Results for crystals of space group P3m1: minimum optical phonon frequency and lattice parameter a

We consider 13 crystals of space group P3m1. Their minimum optical phonon frequency and lattice parameter a were computed in VASP at the rVV10 level and are listed below.

```
crystal    min. optical phonon at Γ (cm⁻¹)   a (Å)
Pb3I5Br                                 14  4.5938
GaIn3Se3S                               16  4.0042
SnPBr                                   28  3.9767
Ga4TeSe3                                18  3.9354
Ga4TeSeS2                               21  3.8441
ZrSeS                                  107  3.7640
TiSnSe2S2                               25  3.6866
TiTeS                                  107  3.6233
TiSeS                                  118  3.5055
WMoTe3S                                 22  3.4986
WTeS                                   105  3.3984
Mo2TeSeS2                               26  3.3463
MoSeS                                  136  3.2975
```

An inverse trend is visible. Crystals with a higher minimum optical phonon frequency mostly show a smaller lattice parameter a. ZrSeS is an exception. Its minimum optical phonon frequency is higher than that of WMoTe3S (107 cm⁻¹ against 22 cm⁻¹). Yet its lattice parameter a, 3.7640 Å, is larger than that of WMoTe3S, 3.4986 Å. The minimum optical phonon frequency reaches its maximum for MoSeS and its minimum for Pb3I5Br. The two values are 136 cm⁻¹ and 14 cm⁻¹. Calculations of this kind do not show whether all of these crystals can be made. Some of them exist only on paper.